Maximum shift of a host atom and outward shift of the neighbours of sulfur vacancies in crystals that contain sulfur

Below are the calculated maximum shift of a host atom and outward shift of the neighbours of 7 sulfur vacancies in crystals that contain sulfur. The calculations used Stillinger-Weber as implemented in LAMMPS 22 Jul 2025.

| crystal | crystal structure | defect | max. shift of a host atom (Å) | mean outward shift of neighbours (Å) |
|---|---|---|---|---|
| Cd5HgS6 | P3m1 | S vacancy (site 1 of 6), cell of 35 atoms | 0.002 | 0.002 |
| Zn3HgS4 | Pm | S vacancy (site 3 of 4), +2% biaxial strain in the (010) plane, cell of 31 atoms | 0.090 | 0.073 |
| Zn3Cd4SeS6 | R3m | S vacancy (site 5 of 6), cell of 41 atoms | 0.105 | 0.075 |
| Cd5Te2SeS2 | R3m | S vacancy (site 2 of 2), cell of 29 atoms | 0.146 | 0.120 |
| ZnS | R3m | S vacancy (site 3 of 5), cell of 29 atoms | 0.065 | −0.059 |
| Zn4CdSeS4 | R3m | S vacancy (site 1 of 4), cell of 29 atoms | 0.066 | 0.039 |
| Zn2Cd3Se2S3 | R3m | S vacancy (next to 4 Cd), cell of 29 atoms | 0.036 | −0.029 |

The largest maximum shift of a host atom in the table belongs to the S vacancy in Cd5Te2SeS2 (0.146 Å), the smallest to the S vacancy in Cd5HgS6 (0.002 Å). As a rule, though not without exceptions, the maximum shift of a host atom is larger for crystals whose outward shift of the neighbours is larger. The comparison of the S vacancy in Cd5HgS6 with the S vacancy in ZnS runs against the tendency: the outward shift of the neighbours of the S vacancy in Cd5HgS6 is larger (0.002 Å against −0.059 Å), whereas its maximum shift of a host atom is smaller (0.002 Å against 0.065 Å).